## Calculated band gaps of crystals that contain hydrogen

With WC in FLEUR, the band gaps were calculated for 6 crystals that contain hydrogen. The table collects the results. All structures were first relaxed with PBE+D3(BJ), and these relaxed structures were used here. The column for mean atomic mass comes straight from the formula of each crystal, not from the calculations.

| crystal | mean atomic mass (u) | band gap (eV) |
|---|---|---|
| Na2CaH2Cl2 | 22.7 | 2.50 |
| K2CaH2Cl2 | 27.3 | 3.35 |
| K2CaH2Br2 | 40.0 | 3.39 |
| Rb2CaH2Cl2 | 40.6 | 3.55 |
| K2CaH2I2 | 53.4 | 3.38 |
| Cs2CaH2Cl2 | 54.1 | 3.64 |

Of all entries, Cs2CaH2Cl2 has the largest band gap (3.64 eV) and Na2CaH2Cl2 the smallest (2.50 eV). A larger band gap usually goes with a higher mean atomic mass in this table, with some exceptions. Not every pair follows this. K2CaH2Br2 has a larger band gap than K2CaH2I2, 3.39 eV against 3.38 eV, yet its mean atomic mass is lower: 40.0 u against 53.4 u. A close match in band gap does not mean a close match in mean atomic mass. K2CaH2Cl2 has 3.35 eV and K2CaH2Br2 3.39 eV, yet the mean atomic mass is 27.3 u for the one and 40.0 u for the other.